**Maximum zone-centre phonon frequency without LO shift, minimum optical phonon frequency, band gap and volume per atom across crystals that contain oxygen**

Here are 6 crystals that contain oxygen with their maximum zone-centre phonon frequency without LO shift, minimum optical phonon frequency, band gap and volume per atom. The values come from PW91 calculations run in VASP.

```
crystal     structure  max. phonon at Γ, no LO shift (cm⁻¹)  min. optical phonon at Γ (cm⁻¹)  band gap (eV)  volume per atom (Å³)
Al2O3             R3m                                 827.5                            221.4           4.06                   9.3
SrCaO2           R-3m                                 437.7                            131.4           3.37                  15.8
Na3AuO          Pm-3m                                 346.6                             79.1           1.04                  19.6
Cu2O            Pn-3m                                 613.7                             66.7           0.49                  13.3
InCuO2           R-3m                                 630.0                            121.2           0.27                  14.2
KCuO     half-Heusler                                 273.0                           -105.6           0.00                  16.9
```

Al2O3 has the largest band gap in the table at 4.06 eV, and KCuO the smallest at 0.00 eV. On the whole, minimum optical phonon frequency goes up with band gap: where the band gap is larger, the minimum optical phonon frequency tends to be higher too. Compare Na3AuO and InCuO2: Na3AuO has a band gap of 1.04 eV and InCuO2 one of 0.27 eV, so Na3AuO has the larger band gap. Its minimum optical phonon frequency is lower, though: 79.1 cm⁻¹ for Na3AuO, 121.2 cm⁻¹ for InCuO2. Averaged over the 3 crystals that contain copper, the band gap is 0.25 eV. For the rest it is 2.82 eV. Measured band gaps are usually larger than those calculated with PW91. Phonon frequencies are listed below. The negative ones are imaginary frequencies, which means this form of the structure is not stable.